Using VASP with LDA, we calculated the bulk modulus and density of 7 crystals that contain gallium, and the results are collected in the table.

```
crystal,structure,bulk modulus (GPa),density (g/cm³)
GaBi,zinc blende,45.74,7.5
GaInAg2Te4,Fmm2,51.89,6.2
GaIn3Sb4,P-43m,48.58,5.8
GaInAs2,P-4m2,66.21,5.6
AlGaPN,P3m1,124.87,4.0
AlGa4P5,R3m,90.00,3.9
Al4GaP5,Imm2,89.69,2.8
```

Values of density range from 2.8 g/cm³ for Al4GaP5 up to 7.5 g/cm³ for GaBi. Crystals with a higher density mostly have a lower bulk modulus, though there are exceptions. AlGaPN and Al4GaP5 run against this tendency: AlGaPN has the higher density of the two (4.0 g/cm³ against 2.8 g/cm³), yet its bulk modulus is higher (124.87 GPa against 89.69 GPa).